Calculations with PBEsol, run in the unnamed plane-wave code, gave the minimum optical phonon frequency and band gap of 7 crystals of space group Pbca, which are listed in the table.

```
crystal,min. optical phonon at Γ (cm⁻¹),band gap (eV)
SiO2,204.31,5.72
ZrO2,96.14,3.80
TiO2,121.69,2.34
GeO2,122.93,2.00
SnO2,85.37,1.21
In2O3,58.81,1.03
ZnAs,50.51,0.21
```

The band gap ranged from 0.21 eV for ZnAs to 5.72 eV for SiO2, so these two crystals had the smallest and the largest band gap in the set. A higher minimum optical phonon frequency tended to go with a larger band gap in this set. The tendency did not hold for GeO2 and ZrO2. Although the minimum optical phonon frequency of GeO2 was higher (122.93 cm⁻¹, compared with 96.14 cm⁻¹), its band gap came out smaller (2.00 eV, compared with 3.80 eV). For SiO2 5.72 eV, GeO2 2.00 eV, SnO2 1.21 eV, which differed only in one element taken from further down the same group, the band gap fell at each step.